### Calculated values for films that contain nitrogen: mean nearest-neighbour distance and surface energy

Collected below are the mean nearest-neighbour distance and surface energy of 12 films that contain nitrogen, obtained from PET-OMAD-S calculations carried out with UPET 0.3.1.

```
crystal           crystal structure    film  mean nearest-neighbour distance (Å)  surface energy (J/m²)
ZnGeN2(100)                  Pna2_1  10.9 Å                                 1.85                   1.69
Sc2CuGeN4(11-20)              P-6m2   5.1 Å                                 1.92                   1.20
Ti2N(100)                    rutile   4.9 Å                                 2.01                   2.41
GaInAsN(11-20)                 P3m1   3.8 Å                                 2.03                   0.49
Hf2CN(10-10)                   R-3m   4.6 Å                                 2.09                   3.49
Nb2N(10-10)                   P-31m  13.7 Å                                 2.11                   2.61
Sc2InN3(10-10)                P-3m1  11.2 Å                                 2.12                   2.91
Hf5C2N3(100)                   R-3m   8.3 Å                                 2.13                   3.70
Sc3In2N5(100)                  C2/m  14.0 Å                                 2.14                   2.85
Zr2Hf2CN3(11-20)                R3m   8.1 Å                                 2.16                   3.01
Zr2HfCN2(010)                  Imm2   9.2 Å                                 2.21                   1.55
Zr2CN(110)                   P4/mmm   7.0 Å                                 2.25                   1.65
```

Across these crystals, surface energy and mean nearest-neighbour distance appear to vary independently of one another. A mean surface energy of 2.94 J/m² holds for the 4 crystals that contain hafnium, and one of 1.98 J/m² for all other entries. Within this set, Hf5C2N3(100) shows the highest surface energy and GaInAsN(11-20) the lowest.